Here we collect calculated values of the formation energy, volume per atom and band gap for 8 crystals of space group Cmcm. Every value comes from LAK calculations run in VASP.

```
crystal    formation energy (eV/atom)  volume per atom (Å³)  band gap (eV)
Li4SiO4                         -2.59                 9.021           6.36
BiPO4                           -2.19                13.584           4.41
MgTi2O5                         -3.35                11.585           3.31
CsPbI3                          -1.40                48.160           2.90
TlPbI3                          -1.01                44.727           2.63
BaCaTi2O6                       -3.42                12.406           2.41
CaTi2PbO6                       -3.05                12.017           1.78
ThAu                            -0.68                27.498           0.00
```

- For the volume per atom, the extremes are CsPbI3 (48.160 Å³) and Li4SiO4 (9.021 Å³), the former being the largest and the latter the smallest.
- As a general trend, a crystal with a higher formation energy tends to have a larger volume per atom too.
- One case running against this is Li4SiO4, whose formation energy (-2.59 eV/atom) exceeds that of BaCaTi2O6 (-3.42 eV/atom) while its volume per atom (9.021 Å³) is smaller than that of BaCaTi2O6 (12.406 Å³).
- The mean volume per atom is 11.723 Å³ among the 5 crystals that contain oxygen and 40.128 Å³ among those that do not.